All values in the table are calculated. They cover the elastic constant C13 and bulk modulus of 6 crystals that contain tin and come from PBEsol runs in VASP.

| crystal | structure | C13 (GPa) | bulk modulus (GPa) |
|---|---|---|---|
| WSn2 | P6_222 | 101.0 | 147 |
| CoCuSn2 | P-3m1 | 82.7 | 116 |
| TiSnO3 | P4mm | 61.1 | 77 |
| SiGe2Sn | P-4m2 | 43.3 | 64 |
| SiGe3Sn2 | P3m1 | 28.1 | 59 |
| GeSnO2 | P4mm | 12.9 | 49 |

Ranking the crystals by bulk modulus or by elastic constant C13 gives the same sequence. WSn2 has the highest bulk modulus in the table (147 GPa), and GeSnO2 the lowest bulk modulus (49 GPa).